The following table contains calculated values of the distance to the site's neighbours and density of states near the Fermi level for 9 point defects in crystals that contain tungsten. The calculations were performed in VASP with PBEsol.

| crystal | crystal structure | defect | mean distance to neighbours (Å) | DOS within 0.4 eV of the Fermi level (states/eV per atom) |
|---|---|---|---|---|
| RbKWCl6 | F-43m | V-doped, cell of 36 atoms | 2.3569 | 0.721 |
| W2MoN3 | Amm2 | 6.67% P, +1% biaxial strain in the (001) plane | 2.3402 | 0.509 |
| NbW2Mo | P2/m | 12.5% Hf, +1% biaxial strain in the (001) plane | 2.7891 | 0.469 |
| NbAlWC | P6_3mc | Cd-doped, cell of 32 atoms | 2.9653 | 0.422 |
| NbAl10W | P312 | Cd-doped, cell of 48 atoms | 2.8665 | 0.421 |
| WTe2 | – | 25% Nb, sheet | 2.8162 | 0.299 |
| WMoSi2Ge2 | P4mm | Cr-doped, cell of 24 atoms | 2.6157 | 0.205 |
| W3Si5Ge | Cm | Ga-doped, cell of 27 atoms | 2.6511 | 0.183 |
| W3MoSi8 | Cmmm | 12.5% Ge | 2.6500 | 0.145 |

Of the crystals in the table, Cd-doped NbAlWC has the largest distance to the site's neighbours, at 2.9653 Å, and W2MoN3 with 6.67% P has the smallest, at 2.3402 Å. Comparing density of states near the Fermi level with distance to the site's neighbours across the table does not reveal a consistent trend. Averaged over the 3 crystals that contain niobium, the distance to the site's neighbours is 2.8736 Å. For the others, the average is 2.5717 Å.